This table contains 10 films with (11-20) faces that contain nickel and their surface energy, maximum atomic spin moment, mean nearest-neighbour distance and work function, each calculated with PBEsol in VASP.

| crystal | crystal structure | film | surface energy (J/m²) | max. spin moment of an atom (μB) | mean nearest-neighbour distance (Å) | work function (eV) |
|---|---|---|---|---|---|---|
| Fe2Ni2AsP(11-20) | R-3m | 7.4 Å | 1.51 | 2.290 | 2.22 | 4.70 |
| NiPd(11-20) | WC type | 9.3 Å | 1.91 | 0.875 | 2.46 | 4.75 |
| AlCoNi(11-20) | P3m1 | 5.2 Å | 2.01 | 1.508 | 2.36 | 4.38 |
| CoNiPd(11-20) | P3m1 | 3.9 Å | 2.24 | 2.015 | 2.37 | 4.69 |
| NiPt(11-20) | WC type | 6.7 Å | 2.25 | 0.830 | 2.47 | 5.00 |
| FeNiPt(11-20) | P3m1 | 6.6 Å | 2.33 | 3.022 | 2.43 | 4.75 |
| NiCu(11-20) | WC type | 4.9 Å | 2.35 | 0.430 | 2.38 | 4.59 |
| CoNiPt(11-20) | P3m1 | 5.2 Å | 2.37 | 1.993 | 2.38 | 4.86 |
| FeNi(11-20) | WC type | 3.7 Å | 2.60 | 2.945 | 2.38 | 4.40 |
| Ni(11-20) | hcp | 3.7 Å | 2.62 | 0.767 | 2.30 | 4.55 |

The surface energy and the work function show no clear relation in this table. At 2.62 J/m², the surface energy of Ni(11-20) is the highest in the set. That of Fe2Ni2AsP(11-20), 1.51 J/m², is the lowest.